For 14 crystals that contain gallium I ran PBE+D3(BJ) calculations in VASP 6.6.1 to get the mean nearest-neighbour distance and density. The values are in the table. The mean atomic mass is not a result of the calculations. It follows from the formula.

```
crystal	structure	mean nearest-neighbour distance (Å)	mean atomic mass (u)	density (g/cm³)
GaTlTeSe	P3m1	2.67	120.2	6.62
La3Sc2GaTe9	P31m	2.85	115.0	5.17
NbGaTe4	P2/m	2.78	112.2	6.94
GaTe	P-6m2	2.56	98.7	5.49
Ga8Te4Se3S	P3m1	2.50	83.6	5.17
AlGa2InSe4	P3m1	2.51	74.6	4.83
GaAgSeS	P3m1	2.42	72.2	4.98
Ga3Se2S	Cm	2.41	66.5	4.71
GaAsSe2S2	P2/m	2.49	61.1	5.09
TaGaCl8	P2	2.24	53.4	3.19
GaIn3O6	R3	2.06	51.0	6.95
Ga2CO	R3m	1.97	41.9	5.54
Al2GaPN4	Pmm2	1.79	26.3	3.50
GaH4NF4	I4/mcm	1.46	16.4	3.00
```

As a rough rule, a higher mean atomic mass comes with a larger mean nearest-neighbour distance in these crystals. I note GaTlTeSe as an exception. Against La3Sc2GaTe9, it has the higher mean atomic mass (120.2 u against 115.0 u), while its mean nearest-neighbour distance is smaller (2.67 Å against 2.85 Å). La3Sc2GaTe9 has the largest mean nearest-neighbour distance in the table (2.85 Å), and GaH4NF4 has the smallest mean nearest-neighbour distance (1.46 Å).